Comparing Grüneisen parameter and longitudinal speed of sound among crystals of space group P-43m

For 11 crystals of space group P-43m, we collect here the Grüneisen parameter and longitudinal speed of sound as calculated with PBEsol using VASP.

<table>
<tr><th>crystal</th><th>Grüneisen parameter at 300 K</th><th>longitudinal speed of sound (km/s)</th></tr>
<tr><td>Hg4SeS3</td><td>0.310</td><td>3.2</td></tr>
<tr><td>Mg3ZnTe4</td><td>0.482</td><td>3.7</td></tr>
<tr><td>Si5Sn3</td><td>0.561</td><td>5.5</td></tr>
<tr><td>Ga3InP4</td><td>0.700</td><td>5.7</td></tr>
<tr><td>AlB3As4</td><td>0.773</td><td>6.9</td></tr>
<tr><td>B4Sb3P</td><td>0.838</td><td>6.6</td></tr>
<tr><td>Ge5C3</td><td>0.911</td><td>6.7</td></tr>
<tr><td>Li4Zn4AsP3</td><td>1.334</td><td>5.8</td></tr>
<tr><td>Lu3YPt4Sb4</td><td>1.791</td><td>4.0</td></tr>
<tr><td>Mg4Ag3AuSb4</td><td>1.844</td><td>3.8</td></tr>
<tr><td>Mg4Ag4Sb3As</td><td>1.912</td><td>3.9</td></tr>
</table>

No obvious connection between the longitudinal speed of sound and the Grüneisen parameter emerges from these values. The highest longitudinal speed of sound in the table belongs to AlB3As4 (6.9 km/s), and the lowest to Hg4SeS3 (3.2 km/s).